Films with (10-11) faces, density of states near the Fermi level, net spin moment per atom and mean nearest-neighbour distance

Calculated density of states near the Fermi level, net spin moment per atom and mean nearest-neighbour distance of 6 films with (10-11) faces are given below. Method: PBEsol. Program: VASP.

\begin{tabular}{lrrrrr}
\hline
crystal & crystal structure & film & DOS within 0.2 eV of the Fermi level (states/eV per atom) & net moment per atom (μB) & mean nearest-neighbour distance (Å) \\
\hline
Fe2O3(10-11) & R-3c & 7.8 Å & 0.65 & 0.79 & 1.83 \\
Ni2Pt(10-11) & P-3m1 & 10.7 Å & 1.63 & 0.54 & 2.43 \\
Fe2Ni(10-11) & CdI2 type & 4.0 Å & 1.09 & 2.07 & 2.36 \\
Co6Ir(10-11) & R-3 & 12.5 Å & 1.40 & 1.47 & 2.40 \\
FeNi(10-11) & R-3m & 4.3 Å & 1.21 & 1.70 & 2.38 \\
Ni(10-11) & hcp & 7.5 Å & 2.00 & 0.64 & 2.41 \\
\hline
\end{tabular}

The density of states near the Fermi level of Ni(10-11), 2.00 states/eV per atom, is the highest in the table. That of Fe2O3(10-11), 0.65 states/eV per atom, is the lowest. Mean nearest-neighbour distance and density of states near the Fermi level tend to rise together: where mean nearest-neighbour distance is larger, density of states near the Fermi level is mostly higher. One exception: Ni2Pt(10-11), with mean nearest-neighbour distance 2.43 Å, has a density of states near the Fermi level of 1.63 states/eV per atom, while Ni(10-11), with mean nearest-neighbour distance 2.41 Å, has 2.00 states/eV per atom. So Ni2Pt(10-11) has the larger mean nearest-neighbour distance but its density of states near the Fermi level is lower. The mean nearest-neighbour distance of Co6Ir(10-11) (2.40 Å) is close to that of Ni(10-11) (2.41 Å). Their densities of states near the Fermi level differ clearly: 1.40 states/eV per atom against 2.00 states/eV per atom. Mean density of states near the Fermi level: 0.98 states/eV per atom for the 3 crystals that contain iron, 1.68 states/eV per atom for the rest.